**Crystals that contain silicon: Young's modulus and minimum direct gap**

The table lists Young's modulus and minimum direct gap for 18 crystals that contain silicon. All values were calculated with GFN1-xTB in tblite 0.8.0.

```
crystal,structure,Young's modulus (GPa),minimum direct gap (eV)
SiC3,P-4m2,539,3.255
Si5SnN8,F-43m,325,3.008
SiGe3C4,P-43m,285,2.994
Si4GeC5,I-4m2,323,2.292
Si8GeSnC10,Pm,310,2.065
Si3C5,P-43m,420,1.980
Si5PbN8,R-3m,377,1.900
SiGe,zinc blende,100,1.857
HfSi4GeN8,R3m,342,1.843
Si7PbC8,F-43m,301,1.835
ZrSi5N8,Pm,141,1.600
TiSi4GeN8,I-4,202,1.416
Si2SnN4,Imma,384,1.240
SiGe,Pmc2_1,103,0.442
Si5Ge6Sn,Pmm2,93,0.299
SiGe2,Cmcm,92,0.269
SiGe,Pm,98,0.158
Si5Ge3,Pm,105,0.158
```

On the whole, Young's modulus follows minimum direct gap: where the minimum direct gap is larger, the Young's modulus tends to be higher. SiGe3C4 and Si2SnN4 go against this: SiGe3C4 has the larger minimum direct gap of the two (2.994 eV against 1.240 eV), yet its Young's modulus is lower, 285 GPa against 384 GPa. Likewise, Si5SnN8 has a larger minimum direct gap than Si3C5, 3.008 eV compared with 1.980 eV, while its Young's modulus is lower, with 325 GPa for Si5SnN8 and 420 GPa for Si3C5. SiGe (zinc blende) and Si7PbC8 match closely in minimum direct gap (1.857 eV, 1.835 eV) and still differ clearly in Young's modulus (100 GPa, 301 GPa). The mean Young's modulus is 187 GPa among the 11 crystals that contain germanium and 355 GPa among the others.